### Calculated mean nearest-neighbour distance and formation energy of crystals of three elements

The table lists the mean nearest-neighbour distance and formation energy of 10 crystals of three elements, which I calculated with PET-OMat-S in UPET 0.3.1.

```
crystal   structure  mean nearest-neighbour distance (Å)  formation energy (eV/atom)
Al5BN6           R3                                1.769                      -1.297
SrCaH4       Pmn2_1                                2.359                      -0.559
Ga2AsP        P-4m2                                2.430                      -0.368
HfCrC          P3m1                                2.098                      -0.294
Ga3As2N      Cmc2_1                                2.159                      -0.279
MnFeGe4        I422                                2.538                      -0.064
Co10NiPd       P3m1                                2.459                       0.032
AlIn2Sb3      P-3m1                                2.963                       0.049
Na6CS         P-6m2                                2.688                       0.126
Co2RhRu2        R3m                                2.572                       0.155
```

The highest formation energy I found is that of Co2RhRu2 (0.155 eV/atom). The lowest formation energy is that of Al5BN6 (-1.297 eV/atom). Crystals with a higher formation energy mostly have a larger mean nearest-neighbour distance as well. HfCrC and SrCaH4 go against this. HfCrC has the higher formation energy of the two (-0.294 eV/atom against -0.559 eV/atom), but its mean nearest-neighbour distance of 2.098 Å is smaller than the 2.359 Å of SrCaH4.